## The shear modulus and bulk modulus of crystals that contain hafnium

This table gives the shear modulus and bulk modulus of 11 crystals that contain hafnium. The figures were calculated, using MACE-MPA-0 within MACE. We include the mean atomic mass for comparison, but it is derived from the formula rather than from the calculations.

<table>
<tr><th>crystal</th><th>structure</th><th>mean atomic mass (u)</th><th>shear modulus (GPa)</th><th>bulk modulus (GPa)</th></tr>
<tr><td>HfVSe4</td><td>Pc</td><td>90.9</td><td>22.1</td><td>43.11</td></tr>
<tr><td>ZrHfTiSe6</td><td>P3m1</td><td>87.9</td><td>39.6</td><td>85.05</td></tr>
<tr><td>KHf2TiO6</td><td>C2/m</td><td>54.0</td><td>34.2</td><td>86.74</td></tr>
<tr><td>Y2ZrHfO7</td><td>Cm</td><td>50.9</td><td>28.5</td><td>100.70</td></tr>
<tr><td>HfTiGa2As2</td><td>C2</td><td>85.9</td><td>56.5</td><td>101.45</td></tr>
<tr><td>HfTi2Pb3O9</td><td>P-3m1</td><td>69.3</td><td>76.6</td><td>128.18</td></tr>
<tr><td>Sr2HfSnO6</td><td>P4/m</td><td>56.8</td><td>89.6</td><td>144.79</td></tr>
<tr><td>Hf2TiTaO8</td><td>Pm</td><td>59.5</td><td>55.0</td><td>151.64</td></tr>
<tr><td>Ba4HfTi2SnO12</td><td>I4/mmm</td><td>56.7</td><td>93.4</td><td>152.98</td></tr>
<tr><td>Mg2ZrHfO6</td><td>P4/mmm</td><td>41.4</td><td>56.4</td><td>177.75</td></tr>
<tr><td>Hf2TiCrN4</td><td>P2/m</td><td>64.1</td><td>102.3</td><td>213.60</td></tr>
</table>

As a general trend, a crystal with a higher bulk modulus tends to have a higher shear modulus too. Compare Mg2ZrHfO6 with Sr2HfSnO6. The bulk modulus is 177.75 GPa for Mg2ZrHfO6 and 144.79 GPa for Sr2HfSnO6, so Mg2ZrHfO6 has the higher bulk modulus, but its shear modulus is lower: 56.4 GPa against 89.6 GPa.

Compare also Y2ZrHfO7 with ZrHfTiSe6. Of the two, Y2ZrHfO7 has the higher bulk modulus, 100.70 GPa as opposed to 85.05 GPa, and yet the lower shear modulus, 28.5 GPa as opposed to 39.6 GPa. Compare Hf2TiTaO8 and Ba4HfTi2SnO12: their bulk moduli are almost equal, at 151.64 GPa and 152.98 GPa, whereas their shear moduli differ markedly, at 55.0 GPa and 93.4 GPa. For the shear modulus, the extremes are Hf2TiCrN4 (102.3 GPa) and HfVSe4 (22.1 GPa), the former being the highest and the latter the lowest.